## Minimum direct gaps of crystals that contain oxygen

The table lists the minimum direct gaps of 13 crystals that contain oxygen, calculated with AM05+U in VASP. Before the calculations, the structures were relaxed using PBE. Values of the mean atomic mass follow from the composition and were not obtained from the calculations. Whether all of these crystals can actually be made is not shown by such calculations. Several exist only on paper.

```
crystal             mean atomic mass (u)  minimum direct gap (eV)
Sr3Zr2O7 (I4/mmm)                     46                     3.34
Li2ZrMoO6 (R3)                        30                     2.95
V2Tl4O7 (P-3m1)                       79                     2.88
Ge2N2O (Cmc2_1)                       38                     2.67
Ti2N2O (Cmc2_1)                       28                     2.35
Ba2ZrTiO6 (P4/mmm)                    51                     2.30
Ba2HfTiO6 (P4/mmm)                    60                     2.28
Na2ZnGeO4 (C2/m)                      31                     2.17
Ba2TiSnO6 (P4/mmm)                    54                     2.02
MgZn5O6 (R3)                          37                     1.68
InCuO2 (R-3m)                         53                     1.16
VZn4AlO8 (P2/m)                       33                     1.14
Ba2HfPbO6 (P4/mmm)                    76                     0.55
```

Comparing the mean atomic mass with the minimum direct gap for these crystals gives no clear relation. The minimum direct gap ranges from 0.55 eV for Ba2HfPbO6 to 3.34 eV for Sr3Zr2O7.